## Computed density, volume per atom and formation energy for a set of crystals that contain gold

For 12 crystals that contain gold, the density, volume per atom and formation energy were calculated with WC in Quantum ESPRESSO 7.5. The values are given below.

```
crystal      structure  density (g/cm³)  volume per atom (Å³)  formation energy (eV/atom)
MnAu         CsCl type            13.18                  15.9                      0.0516
AlInAu6         P4/mmm            15.87                  17.3                     -0.1667
Ga2Au     antifluorite             9.87                  18.9                     -0.2444
AuPd2Sn         P4/mmm            13.18                  16.6                     -0.3605
Au3Pd5          I4/mmm            14.97                  15.6                     -0.0659
In2Au     antifluorite            10.08                  23.4                     -0.2526
LiMgAuSn         F-43m             7.90                  18.2                     -0.4485
ZnAu         CsCl type            14.18                  15.4                     -0.2160
LaAu2           P6/mmm            12.60                  23.4                     -0.7817
In2Cu2Au          P3m1            10.51                  17.5                     -0.0898
In2AuPd2          P3m1            11.20                  19.0                     -0.4096
In2Ni2Au          P3m1            10.87                  16.6                     -0.1638
```

Where the formation energy is higher, the volume per atom is mostly smaller. In2Au and LiMgAuSn run against this. In2Au has the higher formation energy (-0.2526 eV/atom against -0.4485 eV/atom), but its volume per atom, 23.4 Å³, is larger than the 18.2 Å³ of LiMgAuSn.